## Volume per atom, transverse speed of sound and elastic constant C12 of crystals of space group P3m1 that contain nitrogen

Calculated values of the volume per atom, transverse speed of sound and elastic constant C12 are reported for 11 crystals of space group P3m1 that contain nitrogen. MACE was used throughout, with MACE-MPA-0 as the method.

```
crystal     volume per atom (Å³)  transverse speed of sound (km/s)  C12 (GPa)
CrMoN2                     9.270                               4.7        238
TiCr3Mo4N8                 9.428                               4.7        232
V3CrMoN5                   8.918                               4.2        202
Hf2TiC2N                  11.578                               4.2        148
ZrNbCrN3                  10.467                               3.8        196
NbCrN2                    11.415                               3.0        163
AlWN2                     11.143                               2.9        195
NbVN                      12.058                               2.6        156
HfTiRuN3                  10.430                               2.4        189
Al2Ga4As5N                21.602                               2.4         65
AlIn3As3N                 24.078                               2.2         55
```

The highest elastic constant C12 in the table is found for CrMoN2 (238 GPa), and the lowest for AlIn3As3N (55 GPa). On the whole, crystals with a larger volume per atom are found to have a lower elastic constant C12.

Contrary to this tendency, CrMoN2 has a larger volume per atom than V3CrMoN5 (9.270 Å³ against 8.918 Å³), while its elastic constant C12 is higher (238 GPa against 202 GPa). When the crystals are grouped, the 3 that contain aluminium show a mean elastic constant C12 of 105 GPa, while the remainder show 190 GPa.